In a series of CP2K 2026.2 calculations with PBEsol, the densities of states near the Fermi level were determined for 12 crystals of space group Cmcm, and the table summarizes the outcome. As a preliminary step, the crystal structures had been relaxed with r2SCAN, and these structures were then used unchanged. Unlike the other columns, the mean atomic mass was not calculated but derived from the formula of each crystal.

```
crystal  mean atomic mass (u)  DOS within 0.2 eV of the Fermi level (states/eV per atom)
NiB                        35                                                       0.29
PtB                       103                                                       0.36
SrCuO2                     46                                                       0.39
MoB                        53                                                       0.45
SrPdS2O                    55                                                       0.47
Re3B                      142                                                       0.56
SrNiS2O                    45                                                       0.57
FeB                        33                                                       0.63
Ti2Ta                      92                                                       1.29
Ti2W                       93                                                       1.32
Ti2Nb                      63                                                       1.37
Ti2V                       49                                                       1.38
```

At the upper end of the density of states near the Fermi level values stands Ti2V with 1.38 states/eV per atom, and at the lower end stands NiB with 0.29 states/eV per atom. No evident connection between the density of states near the Fermi level and the mean atomic mass can be read from the table. Along the series Ti2V 1.38 states/eV per atom, Ti2Nb 1.37 states/eV per atom, Ti2Ta 1.29 states/eV per atom, in which a single element is replaced by the next heavier member of its group, the density of states near the Fermi level falls at every step.